This table holds density, mean nearest-neighbour distance, formation energy and lattice parameter c for 7 crystals of space group Pc that contain phosphorus, all calculated in VASP 6.6.1 at the r2SCAN level.

| crystal | density (g/cm³) | mean nearest-neighbour distance (Å) | formation energy (eV/atom) | c (Å) |
|---|---|---|---|---|
| Zn2SiGeP4 | 3.80 | 2.2839 | −0.335 | 9.85 |
| Cd2GeSnAsP3 | 4.87 | 2.4341 | −0.113 | 8.26 |
| MgAs3P | 4.14 | 2.4014 | −0.311 | 7.93 |
| In4Sb2AsP | 5.40 | 2.6529 | −0.266 | 7.69 |
| Cu3PS4 | 4.07 | 2.1502 | −0.242 | 6.73 |
| TaNbAsP | 9.47 | 2.5572 | −0.872 | 6.26 |
| TaNbP2 | 8.80 | 2.5314 | −1.059 | 6.18 |

Of all entries, TaNbAsP shows the highest density (9.47 g/cm³) and Zn2SiGeP4 the lowest (3.80 g/cm³). Crystals with a larger mean nearest-neighbour distance mostly have a higher density as well. Compare Zn2SiGeP4 and Cu3PS4: mean nearest-neighbour distance is 2.2839 Å and 2.1502 Å, density is 3.80 g/cm³ and 4.07 g/cm³. So Zn2SiGeP4 has the larger mean nearest-neighbour distance but the lower density.